**Maximum gap near the Fermi level and maximum atomic spin moment in a set of point defects in crystals that contain sodium**

The table below lists the maximum gap near the Fermi level and maximum atomic spin moment of 19 point defects in crystals that contain sodium, and every value in it was calculated with HSE06 in VASP 6.6.1. Before these calculations, the crystal structures had already been relaxed with a different method, r2SCAN.

| crystal | crystal structure | defect | max. gap near the Fermi level (eV) | max. spin moment of an atom (μB) |
|---|---|---|---|---|
| Na6BrClO2 | Fm-3m | Br vacancy, cell of 39 atoms | 1.992 | 0.007 |
| Na3AlP2 | Ibam | 6.25% Te | 1.674 | 0.017 |
| Na4Mg4Sb3P | Cm | Na vacancy (site 4 of 4), cell of 47 atoms | 1.016 | 0.082 |
| Na3CaYSe4 | P-43m | Ca-on-Y antisite, cell of 36 atoms | 3.189 | 0.096 |
| NaHF2 | I4/mcm | Na vacancy, cell of 31 atoms | 9.025 | 0.101 |
| NaBiF6 | Fm-3m | Na vacancy, cell of 31 atoms | 4.299 | 0.125 |
| Na3P | P6_3/mmc | Ge-doped, cell of 24 atoms | 0.278 | 0.266 |
| Na3ClO | Pm-3m | Te-doped, cell of 40 atoms | 2.791 | 0.278 |
| NaScSe2O6 | Pnma | Hf-doped, cell of 40 atoms | 3.389 | 0.284 |
| Na2MgC2O6 | R-3 | B-doped, cell of 44 atoms | 4.953 | 0.295 |
| NaSi2N3 | Cmc2_1 | 16.7% Cd | 3.025 | 0.329 |
| Na4HgP2 | R-3m | Sn-doped, cell of 28 atoms | 0.590 | 0.392 |
| NaHO | – | 25% P, sheet | 1.593 | 0.413 |
| Na3BiO4 | P2/c | Zr-doped, cell of 32 atoms | 2.361 | 0.427 |
| NaIO2F2 | Cmcm | Hg-doped, cell of 24 atoms | 2.953 | 0.486 |
| KNaMg2F6 | P4/mmm | 8.33% O | 5.495 | 0.771 |
| NaCrS2 | R-3m | Cr vacancy, cell of 27 atoms | 1.674 | 3.079 |
| NaBeAs | P6_3/mmc | Fe-doped, cell of 24 atoms | 1.312 | 3.392 |
| Na14Mn2O9 | P-3 | O vacancy (site 2 of 3), cell of 24 atoms | 0.895 | 4.421 |

It is worth checking whether the maximum atomic spin moment and the maximum gap near the Fermi level are related, but in this table there is no clear connection between them.